Sheets that contain iodine: layer spacing, ionisation energy and band gap

This entry covers 18 sheets that contain iodine. Their layer spacing, ionisation energy and band gap come from PBE+D3(BJ) calculations run in VASP 6.6.1.

| crystal | form | layer spacing (Å) | ionisation energy (eV) | band gap (eV) |
|---|---|---|---|---|
| MgI2 | 2 layers | 6.850 | 6.321 | 3.580 |
| SbI3 | 2 layers | 6.861 | 6.008 | 2.088 |
| PbI2 | parallel, I over Pb | 7.081 | 6.247 | 2.457 |
| NbI2O | 2 layers | 7.331 | 5.217 | 0.772 |
| Sb2S2IBr | 2 layers | 8.340 | 5.631 | 1.661 |
| LiIO4 | 2 layers | 2.987 | 8.384 | 1.970 |
| InAgI4 | 3 layers | 6.728 | 5.540 | 0.551 |
| CdI2 | parallel, I over Cd | 6.883 | 6.255 | 2.215 |
| Sb2SeSI2 | 2 layers | 10.194 | 6.022 | 1.441 |
| IO3 | 2 layers | 4.910 | 7.989 | 1.843 |
| BiSbI6 | 3 layers | 6.871 | 6.114 | 2.175 |
| LaIO | 2 layers | 9.084 | 6.460 | 3.284 |
| LiAuI4 | 2 layers | 6.383 | 5.982 | 0.652 |
| CuAgI2 | 2 layers | 6.210 | 4.959 | 1.465 |
| BiI3 | 3 layers | 6.902 | 6.358 | 2.418 |
| YIO | 2 layers | 9.133 | 6.241 | 3.484 |
| SbAsI6 | 2 layers | 6.759 | 5.935 | 1.969 |
| TeI | 2 layers | 7.507 | 5.379 | 0.697 |

In general, where the band gap is larger, the ionisation energy is higher too, with some exceptions. It does not hold for YIO and LiIO4. Here the crystal with the larger band gap, YIO (3.484 eV against 1.970 eV), is also the one whose ionisation energy is lower (6.241 eV against 8.384 eV).

Likewise, PbI2 does not follow the pattern relative to IO3. Its band gap is larger (2.457 eV, compared with 1.843 eV for IO3), and yet its ionisation energy of 6.247 eV is lower than the value of 7.989 eV for IO3. On average, the ionisation energy comes to 6.858 eV for the 5 crystals that contain oxygen and to 5.904 eV for the remaining ones. Take LiIO4 and SbAsI6: their band gap hardly differs (1.970 eV versus 1.969 eV), yet their ionisation energy is 8.384 eV and 5.935 eV.